The table below lists the electron affinity, ionisation energy and minimum direct gap of 11 single layers, as calculated with PBE in CP2K. All structures used here had been relaxed beforehand, with r2SCAN+D3(BJ).

\begin{tabular}{lrrr}
\hline
crystal & electron affinity (eV) & ionisation energy (eV) & minimum direct gap (eV) \\
\hline
CdMoTeO6 & 4.649 & 7.97 & 3.398 \\
HfSn3S8 & 6.063 & 6.90 & 1.302 \\
Hf2TiS6 & 5.679 & 6.35 & 0.674 \\
HfTiS4 & 5.664 & 6.26 & 0.598 \\
HfSeS & 5.144 & 6.08 & 1.116 \\
Hf3Se5S & 5.019 & 5.85 & 0.997 \\
WMoS4 & 4.121 & 5.83 & 1.766 \\
Zr2HfSe6 & 5.130 & 5.73 & 1.238 \\
W2MoS6 & 3.992 & 5.65 & 1.658 \\
WMoSe2S2 & 3.873 & 5.50 & 1.623 \\
LiHO & 0.799 & 5.08 & 4.282 \\
\hline
\end{tabular}

- A tendency can be seen in the table: where the minimum direct gap is larger, the electron affinity is usually smaller.
- An exception to this is found in CdMoTeO6 and WMoSe2S2. The minimum direct gap of CdMoTeO6 is larger (3.398 eV against 1.623 eV), yet its electron affinity is larger, at 4.649 eV compared with 3.873 eV.
- Averaged over the 8 crystals that contain sulfur, the minimum direct gap comes to 1.217 eV, against 2.973 eV for the crystals that do not.